**Computed change in volume per atom and distance to the site's neighbours for point defects in crystals that contain platinum**

The table we put together listed the change in volume per atom and distance to the site's neighbours of 17 point defects in crystals that contain platinum, all calculated with rev-vdW-DF2 in VASP.

\begin{tabular}{lrrrr}
\hline
crystal & crystal structure & defect & change in volume (\%) & mean distance to neighbours (Å) \\
\hline
Pt3SeS5 & P3m1 & 16.7\% Fe & -1.5 & 2.3327 \\
PdPtSe2S2 & P-1 & 12.5\% Br & 0.5 & 2.6883 \\
Pt3TeSe5 & P3m1 & Ga-doped, cell of 36 atoms & 0.4 & 2.6279 \\
TiPtSe2S2 & P3m1 & 12.5\% Cl & -2.7 & 2.5176 \\
PtSnS4 & P3m1 & P-doped, cell of 24 atoms & -1.5 & 2.3695 \\
ZrPtSe3S & P3m1 & I-doped, cell of 24 atoms & 3.3 & 2.7298 \\
PtSe2 & CdI2 type & 5.56\% P & -1.1 & 2.4211 \\
Pt3TeSe4S & Cm & I-doped, cell of 27 atoms & 3.0 & 2.7730 \\
Pt4Se5S3 & P3m1 & Nb-doped, cell of 36 atoms & 2.0 & 2.6310 \\
HfPtTeSe3 & Pm & 8.33\% I & 2.0 & 2.8263 \\
HfPtSe4 & P-3m1 & P-doped, cell of 24 atoms & -1.8 & 2.3821 \\
PdPtSe4 & P2\_1/c & Au-doped, cell of 24 atoms & 0.7 & 2.5963 \\
Pt2Se3S & Pm & 25\% Sb & 6.4 & 2.7043 \\
PdPtTe2 & R3m & 25\% As & -4.4 & 2.4550 \\
TaPtSe4 & P-3m1 & Fe-doped, cell of 24 atoms & -2.4 & 2.3999 \\
Hf2PtSe4S2 & P3m1 & Bi-doped, cell of 36 atoms & 3.1 & 2.7654 \\
NbPt2Se6 & P-3m1 & 12.5\% Bi & 3.1 & 2.7916 \\
\hline
\end{tabular}

On the whole, change in volume per atom and distance to the site's neighbours moved together here. Where the change in volume per atom was larger, the distance to the site's neighbours was mostly larger. Take Pt2Se3S with 25% Sb and HfPtTeSe3 with 8.33% I. Pt2Se3S with 25% Sb had a larger change in volume per atom (6.4 % vs. 2.0 %) but a smaller distance to the site's neighbours (2.7043 Å vs. 2.8263 Å), which went against the trend. Of all the crystals, HfPtTeSe3 with 8.33% I had the largest distance to the site's neighbours, 2.8263 Å, and Pt3SeS5 with 16.7% Fe had the smallest distance to the site's neighbours, 2.3327 Å.